The following values are calculated, not measured: formation energy and mean nearest-neighbour distance for 9 crystals of space group Pmn2_1, obtained with PBEsol in Quantum ESPRESSO 7.5. The mean atomic mass is not a result of the calculations. It follows directly from the formula.

```
crystal   formation energy (eV/atom)  mean nearest-neighbour distance (Å)  mean atomic mass (u)
InPt2As                        -0.39                                 2.57                 145.0
TiWSi2                         -0.46                                 2.50                  72.0
Pd2SiGe                        -0.56                                 2.46                  78.4
Pt2SiGe                        -0.62                                 2.46                 122.7
PdPtSiGe                       -0.61                                 2.45                 100.6
NiPtGe2                        -0.42                                 2.42                  99.8
NiPdSiGe                       -0.47                                 2.36                  66.5
Ni2SiGe                        -0.46                                 2.29                  54.5
SiCN2                          -0.14                                 1.53                  17.0
```

The mean nearest-neighbour distance ranges from 1.53 Å for SiCN2 to 2.57 Å for InPt2As. On the whole, the mean atomic mass follows the mean nearest-neighbour distance: where the mean nearest-neighbour distance is larger, the mean atomic mass is usually higher too. This does not hold for TiWSi2 and PdPtSiGe. Although the mean nearest-neighbour distance of TiWSi2 is larger (2.50 Å compared with 2.45 Å), its mean atomic mass is lower (72.0 u compared with 100.6 u).